# Crystals of space group Imm2 that contain arsenic: calculated minimum direct gaps

Listed below are 9 crystals of space group Imm2 that contain arsenic together with their minimum direct gaps. These values were obtained from HSE06@PBE calculations in GPAW. The calculations were performed on structures that had been relaxed beforehand with PBEsol. Unlike the other columns, the mean atomic mass derives from the chemical formula alone.

```
crystal     minimum direct gap (eV)  mean atomic mass (u)
Al5As2P3                       2.00                    38
B3SbAsP                        1.18                    43
Al3As2P                        2.27                    44
Al3SbAsP                       1.84                    51
Al3SbAs2                       1.67                    59
Al2InAs3                       1.81                    66
Al2GaSbAs2                     1.76                    66
AlGa2SbAs2                     1.12                    73
Al2In3As5                      1.11                    77
```

In general, crystals with a larger minimum direct gap have a lower mean atomic mass, although the relation is not strict. This does not hold for Al2InAs3 and B3SbAsP. The minimum direct gap is 1.81 eV for Al2InAs3 and 1.18 eV for B3SbAsP, whereas the mean atomic mass is 66 u for Al2InAs3 and 43 u for B3SbAsP, so that the mean atomic mass of Al2InAs3 is higher. Of the crystals in the table, Al3As2P has the largest minimum direct gap, at 2.27 eV, and Al2In3As5 has the smallest, at 1.11 eV.